Density and volume per atom of crystals that contain titanium

Calculated density and volume per atom for 17 crystals that contain titanium (PBE, VASP 6.6.1). Mean atomic mass comes straight from the formula, not from the calculations.

```json
[
  {"crystal": "TiCdTe3", "structure": "cubic perovskite", "density (g/cm³)": 5.75, "volume per atom (Å³)": 31.37, "mean atomic mass (u)": 108.62},
  {"crystal": "TiIn2", "structure": "fluorite", "density (g/cm³)": 6.22, "volume per atom (Å³)": 24.69, "mean atomic mass (u)": 92.50},
  {"crystal": "TiTe2", "structure": "P6_3/mmc", "density (g/cm³)": 6.97, "volume per atom (Å³)": 24.07, "mean atomic mass (u)": 101.02},
  {"crystal": "Ti2In", "structure": "antifluorite", "density (g/cm³)": 5.24, "volume per atom (Å³)": 22.24, "mean atomic mass (u)": 70.18},
  {"crystal": "Ti3Al", "structure": "P-62m", "density (g/cm³)": 3.24, "volume per atom (Å³)": 21.83, "mean atomic mass (u)": 42.65},
  {"crystal": "NaTiPt3", "structure": "cubic perovskite", "density (g/cm³)": 10.03, "volume per atom (Å³)": 21.72, "mean atomic mass (u)": 131.22},
  {"crystal": "Ti3Au4", "structure": "Pm-3m", "density (g/cm³)": 10.32, "volume per atom (Å³)": 21.41, "mean atomic mass (u)": 133.07},
  {"crystal": "TiTl", "structure": "WC type", "density (g/cm³)": 9.89, "volume per atom (Å³)": 21.17, "mean atomic mass (u)": 126.12},
  {"crystal": "Ti3Ge2", "structure": "Pm-3m", "density (g/cm³)": 4.70, "volume per atom (Å³)": 20.40, "mean atomic mass (u)": 57.77},
  {"crystal": "Ti2Sn", "structure": "cubic Laves", "density (g/cm³)": 6.18, "volume per atom (Å³)": 19.21, "mean atomic mass (u)": 71.48},
  {"crystal": "TiTa2", "structure": "P6/mmm", "density (g/cm³)": 12.03, "volume per atom (Å³)": 18.85, "mean atomic mass (u)": 136.59},
  {"crystal": "TiTa3", "structure": "I4/mmm", "density (g/cm³)": 13.50, "volume per atom (Å³)": 18.17, "mean atomic mass (u)": 147.68},
  {"crystal": "HfTi4Si", "structure": "F-43m", "density (g/cm³)": 6.32, "volume per atom (Å³)": 17.43, "mean atomic mass (u)": 66.34},
  {"crystal": "Ti2W", "structure": "P6_3/mmc", "density (g/cm³)": 9.21, "volume per atom (Å³)": 16.80, "mean atomic mass (u)": 93.19},
  {"crystal": "TiW3", "structure": "Cu3Au type", "density (g/cm³)": 15.06, "volume per atom (Å³)": 16.52, "mean atomic mass (u)": 149.85},
  {"crystal": "TiB2", "structure": "rutile", "density (g/cm³)": 3.13, "volume per atom (Å³)": 12.30, "mean atomic mass (u)": 23.16},
  {"crystal": "ZrTi3C4", "structure": "Cmmm", "density (g/cm³)": 5.37, "volume per atom (Å³)": 10.93, "mean atomic mass (u)": 35.36}
]
```

The density does not follow the volume per atom in any obvious way across these crystals. Density follows from mean atomic mass divided by volume per atom. With mass in u and volume in Å³, multiply by 1.6605 for g/cm³. Range of volume per atom: from 10.93 Å³ for ZrTi3C4 up to 31.37 Å³ for TiCdTe3.

With PBE, expect slightly oversized volumes and hence slightly low densities.